Films with (100) faces: surface energy and mean nearest-neighbour distance

Below are 9 films with (100) faces. Their surface energy and mean nearest-neighbour distance were calculated using PBE as implemented in VASP 6.6.1.

```
crystal          crystal structure    film  surface energy (J/m²)  mean nearest-neighbour distance (Å)
WMoSi4(100)                   C2/m   7.8 Å                  2.373                               2.5483
Ni2Pd(100)                    Immm   5.3 Å                  1.898                               2.4790
SnPb4Te4Se(100)               Imm2   6.9 Å                  0.383                               3.1235
YPt2Si2(100)                P4/nmm   4.2 Å                  1.333                               2.4906
NbMo(100)                     Cmmm  12.9 Å                  3.023                               2.7194
TiVO4(100)                    Cmmm   9.8 Å                  0.548                               1.8689
ZnSiO3(100)                   C2/m  17.8 Å                  1.572                               1.8116
In2SeS(100)                 Pmn2_1   6.1 Å                  0.487                               2.5079
AlCo(100)                     Pmmn   9.4 Å                  1.942                               2.4290
```

The values give no clear sign that mean nearest-neighbour distance and surface energy are connected in this set. Ni2Pd(100) and In2SeS(100) are close in mean nearest-neighbour distance, 2.4790 Å against 2.5079 Å, but not in surface energy, 1.898 J/m² against 0.487 J/m².